For 8 crystals of two elements, the table gives the Fermi velocity and density of states near the Fermi level as calculated with PBE using VASP. All structures come from an earlier relaxation with PBEsol. No calculation is needed for the mean atomic mass, which the formula fixes.

| crystal | structure | mean Fermi velocity (×10⁵ m/s) | mean atomic mass (u) | DOS within 0.2 eV of the Fermi level (states/eV per atom) |
|---|---|---|---|---|
| Be3In | P-6m2 | 8.0 | 35.46 | 0.32 |
| PtBi2 | I4/mmm | 7.6 | 204.35 | 0.44 |
| CoSi2 | fluorite | 7.5 | 38.37 | 0.34 |
| ReMo2 | Fmmm | 6.6 | 126.04 | 0.88 |
| Ru3Mo | Imm2 | 4.9 | 99.79 | 0.85 |
| NiW | P4/mmm | 4.0 | 121.27 | 0.91 |
| AlMo3 | Immm | 3.8 | 78.71 | 0.74 |
| CuPt | CsCl type | 3.1 | 129.31 | 1.04 |

Of the crystals listed, Be3In has the highest Fermi velocity, at 8.0 ×10⁵ m/s, and CuPt the lowest, at 3.1 ×10⁵ m/s. Where the Fermi velocity is higher, the density of states near the Fermi level is usually lower. ReMo2 has a higher Fermi velocity than AlMo3 (6.6 ×10⁵ m/s against 3.8 ×10⁵ m/s). Its density of states near the Fermi level, at 0.88 states/eV per atom, is nevertheless higher than the 0.74 states/eV per atom of AlMo3.